The densities of states near the Fermi level of 11 crystals that contain titanium were computed with r2SCAN in VASP. The table collects the results. The crystal structures had been relaxed beforehand with PBEsol. The mean atomic mass follows directly from the formula and was not calculated.

```
crystal	structure	mean atomic mass (u)	DOS within 0.2 eV of the Fermi level (states/eV per atom)
TiNb	Pmm2	70.39	1.239
Ti7V	P-6m2	48.25	1.160
TiTaNb2Co4	Amm2	81.30	0.828
HfTi	Pmm2	113.18	0.783
TiCdBi2	R-3m	144.56	0.636
HfTiMoN3	Imm2	60.72	0.373
Zr2TiN3	I4/mmm	45.39	0.364
ZrTi2CN2	P3m1	37.83	0.358
HfTi2CN2	I4/mmm	52.37	0.355
ZrTi2CrC4	C2/m	35.87	0.286
TiMoN2	P-3m1	42.96	0.271
```

Of all entries, TiNb has the highest density of states near the Fermi level (1.239 states/eV per atom). TiMoN2 has the lowest (0.271 states/eV per atom). Crystals with a higher mean atomic mass mostly have a higher density of states near the Fermi level as well.

An exception is TiCdBi2. Its mean atomic mass is higher than that of TiNb (144.56 u against 70.39 u), but its density of states near the Fermi level is lower: 0.636 states/eV per atom against 1.239 states/eV per atom. HfTi and Ti7V likewise depart from the trend. Of the two, HfTi has the higher mean atomic mass (113.18 u and 48.25 u). The density of states near the Fermi level of HfTi (0.783 states/eV per atom) is nonetheless lower than that of Ti7V (1.160 states/eV per atom). Averaged over the 5 crystals that contain nitrogen, the density of states near the Fermi level is 0.344 states/eV per atom. The other crystals average 0.822 states/eV per atom.